# Mean nearest-neighbour distance, minimum optical phonon frequency and density of crystals that contain yttrium

For 11 crystals that contain yttrium, the table gives the mean nearest-neighbour distance, minimum optical phonon frequency and density. The calculations used PET-MAD-S 1.6 as implemented in UPET. The column for mean atomic mass is derived from the formula alone.

| crystal | mean atomic mass (u) | mean nearest-neighbour distance (Å) | min. optical phonon at Γ (cm⁻¹) | density (g/cm³) |
|---|---|---|---|---|
| Y2InAs3 (P-6m2) | 86.23 | 2.9060 | 46 | 5.8 |
| YPt2SnP (P4/nmm) | 125.75 | 2.6484 | -38 | 10.7 |
| YSc2In2N5 (Imm2) | 47.85 | 2.2876 | 111 | 6.3 |
| Y3CF5 (P-62m) | 41.52 | 2.2895 | 33 | 4.8 |
| LaY4N5 (R-3m) | 56.46 | 2.4741 | 72 | 6.1 |
| YTaPb2F12 (C222) | 57.01 | 2.1129 | -26 | 6.5 |
| YInF6 (P4/mmm) | 39.71 | 2.0971 | 35 | 3.4 |
| Y4AlN5 (R-3m) | 45.26 | 2.3578 | 80 | 5.6 |
| YScGaN3 (P3m1) | 40.93 | 2.2462 | 90 | 5.8 |
| YPO4 (I4_1/amd) | 30.65 | 1.6689 | 108 | 4.3 |
| Y2Al2BN5 (R3m) | 31.26 | 1.8622 | -325 | 4.1 |

YSc2In2N5 has the highest minimum optical phonon frequency, at 111 cm⁻¹, and Y2Al2BN5 the lowest, at -325 cm⁻¹. The minimum optical phonon frequency shows no clear trend with the mean atomic mass. YPO4 and Y2Al2BN5 are close in mean atomic mass (30.65 u, 31.26 u) but not in minimum optical phonon frequency (108 cm⁻¹, -325 cm⁻¹). Negative values in the table denote imaginary phonon frequencies. An imaginary frequency shows that the structure is not stable in this form.